Listed here are mean nearest-neighbour distance and density for 10 crystals that contain nitrogen. The values were obtained from calculations with PET-OMat-S+D3(BJ) in UPET.

```
crystal   structure  mean nearest-neighbour distance (Å)  density (g/cm³)
SiGeSnN4         Pm                               1.8316             5.12
MgSiN2        I-42d                               1.8363             3.17
InAlN2         P3m1                               1.9544             5.44
GaAlN2         R-3m                               2.0526             5.85
Zr3N4         Fd-3m                               2.1253             5.81
Sc3AlN4        C2/m                               2.1306             4.27
Sc2GaN3        C2/c                               2.1786             5.19
RbTiCuN2      P-4m2                               2.1943             4.56
YSc3InN5         Cm                               2.2334             5.58
ScN       rock salt                               2.2388             4.36
```

The mean nearest-neighbour distance is largest for ScN and smallest for SiGeSnN4, with values of 2.2388 Å and 1.8316 Å respectively. The mean nearest-neighbour distance and the density do not appear to be related in any clear way here. The crystals YSc3InN5 and ScN have nearly the same mean nearest-neighbour distance (2.2334 Å and 2.2388 Å) but clearly different values of density (5.58 g/cm³ and 4.36 g/cm³).